Calculated substitution energy and distance to the site's neighbours for sulfur-doped crystals

The following values of substitution energy and distance to the site's neighbours were obtained by calculation for 12 sulfur-doped crystals. All calculations used SevenNet-0 as implemented in SevenNet 0.13.0.

```
crystal    crystal structure                                                              defect  substitution energy (eV)  mean distance to neighbours (Å)
MgF2                P4_2/mnm  S-doped, +1.5% biaxial strain in the (001) plane, cell of 24 atoms                     6.328                            2.309
Ca3PbF8                Pm-3m                                           S-doped, cell of 24 atoms                     5.589                            2.852
SrTiO3                I4/mcm                                           S-doped, cell of 40 atoms                     3.867                            2.307
KNbO3                   P4mm                                           S-doped, cell of 40 atoms                     3.370                            2.345
SrCa4O5                 C2/m                                           S-doped, cell of 30 atoms                     2.967                            2.671
LiNbO3                   R-3                                           S-doped, cell of 40 atoms                     2.922                            2.421
ZnO                rock salt                                           S-doped, cell of 32 atoms                     2.434                            2.321
CaCuO2                P4/mmm                                           S-doped, cell of 32 atoms                     2.418                            2.086
Hf3NbN4                Pm-3m                                           S-doped, cell of 32 atoms                     2.301                            2.426
InAgSe2O8               C2/m                                           S-doped, cell of 48 atoms                     1.314                            2.096
ScAl5N6                   R3                                           S-doped, cell of 24 atoms                     0.903                            2.353
In3Sb2P                 P3m1                                           S-doped, cell of 24 atoms                    -0.789                            2.682
```

The largest distance to the site's neighbours in the table is that of S-doped Ca3PbF8, at 2.852 Å, and the smallest is that of S-doped CaCuO2, at 2.086 Å. Within this set, the distance to the site's neighbours gives no clear indication of the substitution energy. A nearly equal distance to the site's neighbours (2.309 Å for S-doped MgF2, 2.321 Å for S-doped ZnO) does not bring an equal substitution energy here: the values are 6.328 eV and 2.434 eV.

Each defect is neutral. Atoms added or removed are exchanged with the pure elements, and the energies refer to this.